Calculated data: band gap, density and lattice parameter a of 7 crystals of space group P-4 that contain sulfur. Method: PBEsol. Program: GPAW 26.7.0. The column for mean atomic mass is not computed. It is taken from the chemical formula.

| crystal | band gap (eV) | density (g/cm³) | mean atomic mass (u) | a (Å) |
|---|---|---|---|---|
| InCuSeS | 0.00 | 5.362 | 72 | 5.6225 |
| NaLi3Ga4S8 | 2.81 | 2.861 | 36 | 5.7842 |
| Ti3SnS8 | 1.32 | 2.905 | 43 | 5.4521 |
| Na3LiGa4S8 | 2.64 | 2.845 | 38 | 6.1923 |
| GaAgSeS | 0.55 | 5.262 | 72 | 5.7906 |
| ZnHgSiSe2S2 | 1.11 | 5.380 | 74 | 5.3031 |
| Na6AsPS8 | 1.56 | 2.457 | 31 | 6.9323 |

A larger lattice parameter a mostly goes with a lower density in this table. InCuSeS goes against this: its lattice parameter a is larger than that of Ti3SnS8 (5.6225 Å against 5.4521 Å), yet its density is higher (5.362 g/cm³ against 2.905 g/cm³).

Some of these crystals exist only on paper. Calculations of this kind cannot tell which ones can be made.